The table lists the bulk modulus, Young's modulus, Debye temperature and density of 7 crystals that contain niobium, as calculated with PET-OMAD-S in UPET.

| crystal | bulk modulus (GPa) | Young's modulus (GPa) | elastic Debye temperature (K) | density (g/cm³) |
|---|---|---|---|---|
| HfTaNb4N6 (Amm2) | 286 | 408.80 | 587.84 | 10.65 |
| NbVBC (R3m) | 258 | 385.31 | 727.98 | 6.69 |
| NbWMoSi6 (Fmm2) | 191 | 346.38 | 611.50 | 7.30 |
| Ti3NbSi8 (Pmm2) | 138 | 233.27 | 626.70 | 4.53 |
| NbPd2 (Immm) | 203 | 216.54 | 365.40 | 11.09 |
| Ta2Nb3As5 (R-3m) | 152 | 125.55 | 283.57 | 9.40 |
| Nb2Mo (Fmmm) | 179 | 122.40 | 286.25 | 9.32 |

The density of NbPd2, 11.09 g/cm³, is the highest value in the table. At the other end, 4.53 g/cm³ is obtained for Ti3NbSi8. In general, the Debye temperature is lower where the density is higher. An exception is found for HfTaNb4N6 and Nb2Mo: the density of HfTaNb4N6 is higher (10.65 g/cm³ against 9.32 g/cm³), yet its Debye temperature is higher (587.84 K against 286.25 K).